# Table of band gaps for crystals of space group Pmn2_1

The table below lists the band gaps of 6 crystals of space group Pmn2_1, calculated with HSE03 in the unnamed plane-wave code. Before these calculations, the structures had been relaxed with another method, PBE. The mean atomic mass in the table is not a result of the calculations. It follows directly from the chemical formula.

| crystal | band gap (eV) | mean atomic mass (u) |
|---|---|---|
| HfTiNi2Sn2 | 0.41 | 96.9 |
| HfWO4 | 0.00 | 71.1 |
| HfWO5 | 2.03 | 63.2 |
| Si2SnC | 0.72 | 46.7 |
| TiWO5 | 2.21 | 44.5 |
| TiVO4 | 2.14 | 27.1 |

The band gap and the mean atomic mass tend to move in opposite directions in this table, although not every pair of crystals follows the pattern. HfTiNi2Sn2 and HfWO4 go against this tendency. The band gap is 0.41 eV for HfTiNi2Sn2 and 0.00 eV for HfWO4, so it is larger for HfTiNi2Sn2, but the mean atomic mass of HfTiNi2Sn2 is higher: 96.9 u compared with 71.1 u. The band gap ranges from 0.00 eV for HfWO4 to 2.21 eV for TiWO5. If you split the table into the 3 crystals that contain hafnium and the rest, the mean band gap is 0.81 eV for the first group and 1.69 eV for the second.